### Shear modulus and Debye temperature of crystals of space group I4mm

We calculated the shear modulus and Debye temperature of 8 crystals of space group I4mm with PBEsol, using the unnamed plane-wave code. The results are given in the table.

```
crystal	shear modulus (GPa)	elastic Debye temperature (K)
Ba3SrNb2Al2O12	109.17	597.3
Ta2V2Si4As3P	110.17	505.1
VWGe	88.73	375.0
Th4SeS3O4	68.16	348.2
BaPdSiGe2	44.59	311.0
Zr4Ti4CuAg3	42.72	309.8
TaWGe	81.06	306.7
SrRhGe3	40.90	300.3
```

Of all entries, Ba3SrNb2Al2O12 has the highest Debye temperature (597.3 K). SrRhGe3 has the lowest (300.3 K). In general, a higher shear modulus goes with a higher Debye temperature, with some exceptions. TaWGe and BaPdSiGe2 go against this tendency. The shear modulus of TaWGe is higher (81.06 GPa against 44.59 GPa), yet its Debye temperature is lower (306.7 K against 311.0 K).